Below are 12 crystals of space group I4_1/amd. For each one, the table gives Debye temperature and elastic constant C44. The values come from PBEsol calculations in VASP 6.6.1.

| crystal | elastic Debye temperature (K) | C44 (GPa) |
|---|---|---|
| YScN2 | 720 | 134.0 |
| Si2Ge | 496 | 70.8 |
| TaGaO4 | 492 | 79.4 |
| LuPO4 | 491 | 81.6 |
| TiSiS4 | 489 | 51.2 |
| ZrSiS4 | 433 | 46.3 |
| ZnCdO2 | 396 | 56.7 |
| HfSiS4 | 387 | 50.2 |
| CaMoO4 | 370 | 23.5 |
| LiInS2 | 368 | 34.3 |
| AuF | 117 | 11.3 |
| AuCl | 73 | 1.6 |

- YScN2 has the highest Debye temperature, at 720 K. AuCl has the lowest, at 73 K.
- Debye temperature and elastic constant C44 tend to go together. Where the Debye temperature is higher, the elastic constant C44 is usually higher too.
- Si2Ge and LuPO4 are one exception. The Debye temperature of Si2Ge is higher (496 K against 491 K). But its elastic constant C44 is lower (70.8 GPa against 81.6 GPa).
- Going down a group gives this series: TiSiS4 489 K, ZrSiS4 433 K, HfSiS4 387 K. Each step decreases the Debye temperature.